# Computed effective hole mass, lattice parameter a and effective electron mass: crystals of space group Pm

We calculated the effective hole mass, lattice parameter a and effective electron mass for 8 crystals of space group Pm and collected the results in the table below. The method was PBE+D3(BJ), and the program was SIESTA 5.4.2.

```
crystal	hole mass (mₑ)	a (Å)	electron mass (mₑ)
MgZn2CdO4	0.56	5.36	0.174
Ga8As3P5	0.18	6.47	0.164
Al4As3P	0.32	6.55	0.295
Zn5Cd3S8	0.46	6.83	0.169
Zn5Cd2HgS8	0.43	6.84	0.155
Zn5CdHg2S8	0.39	6.85	0.143
Mg2Zn2Te3Se	0.32	7.47	0.125
Mg2ZnHgTe3Se	0.23	7.61	0.081
```

Next we compared the effective electron mass with the lattice parameter a. Crystals with a larger effective electron mass mostly had a smaller lattice parameter a, though not in every case. The trend did not hold for every pair. Al4As3P had the larger effective electron mass (0.295 mₑ against 0.174 mₑ), yet its lattice parameter a (6.55 Å) was larger than that of MgZn2CdO4 (5.36 Å).